## Formation energy, mean nearest-neighbour distance and band gap for a set of crystals that contain yttrium

This entry covers 16 crystals that contain yttrium. Their formation energy, mean nearest-neighbour distance and band gap were calculated with r2SCAN, using VASP.

```
crystal,structure,formation energy (eV/atom),mean nearest-neighbour distance (Å),band gap (eV)
YAl8Cu4,I4/mmm,-0.345,2.614,0.00
Y2Ga8Co,P4/mmm,-0.497,2.733,0.00
LaYGe4,P6/mmm,-0.632,2.773,0.00
YAl2,cubic Laves,-0.595,2.935,0.00
Y2Mg3Cd5,Amm2,-0.121,2.845,0.00
Y4As2Te3,P-6m2,-1.185,2.997,0.00
Y2GeTe4,I-4m2,-1.126,3.040,0.68
Y3VO6,P-62m,-3.394,2.055,0.72
YGaN2,P-4m2,-1.002,2.073,0.79
Y4InN5,R-3m,-1.617,2.418,1.12
RbYSeO,Pmm2,-2.214,2.482,1.20
Y3InN4,Pmmm,-1.498,2.409,1.26
YSc2Ga3N6,Cm,-1.070,2.105,1.44
Y3Al4N7,C2/m,-1.506,2.058,1.63
Y2S3,P-3m1,-2.305,2.724,2.17
LaYSc3BiO9,Cm,-3.311,2.153,3.59
```

Averaged over the 3 crystals that contain oxygen, the band gap is 1.84 eV. Averaged over all others, it is 0.70 eV. The band gap tends to fall as the formation energy rises. Some crystals do not follow this. Compare YSc2Ga3N6 with Y3VO6. The formation energy of YSc2Ga3N6 is higher, at -1.070 eV/atom versus -3.394 eV/atom. Its band gap, at 1.44 eV versus 0.72 eV, is larger all the same.